### Crystals of four elements: calculated formation energy, Young's modulus and mean nearest-neighbour distance

Here are the formation energy, Young's modulus and mean nearest-neighbour distance I got for 9 crystals of four elements. All values were calculated in UPET with PET-MAD-S 1.6.

| crystal | formation energy (eV/atom) | Young's modulus (GPa) | mean nearest-neighbour distance (Å) |
|---|---|---|---|
| Cs2SnBr3Cl3 (R3m) | -1.69 | 13.32 | 2.8077 |
| Mg4CdHg5Te10 (C2) | -0.60 | 29.29 | 2.8133 |
| SnPb2TeSe2 (I4/mmm) | -0.54 | 36.37 | 3.0805 |
| Zn2InAgSe4 (Pm) | -0.65 | 49.24 | 2.4777 |
| Zn2Cd3Se2S3 (Cm) | -0.85 | 56.90 | 2.4444 |
| Th2BrN2Cl (P2_1/m) | -2.39 | 101.72 | 2.6397 |
| Al7Ga2As6P3 (Cm) | -0.60 | 105.06 | 2.4110 |
| GaAgB4C4 (P2/m) | 0.13 | 181.59 | 1.6932 |
| TaNb4C2N3 (Pm) | -1.03 | 440.69 | 2.2357 |

In terms of Young's modulus, TaNb4C2N3 was at the top with 440.69 GPa and Cs2SnBr3Cl3 at the bottom with 13.32 GPa. Crystals with a larger mean nearest-neighbour distance mostly had a lower Young's modulus. This did not hold for SnPb2TeSe2 compared with Cs2SnBr3Cl3. With a larger mean nearest-neighbour distance of 3.0805 Å against 2.8077 Å, SnPb2TeSe2 still had a higher Young's modulus, 36.37 GPa against 13.32 GPa.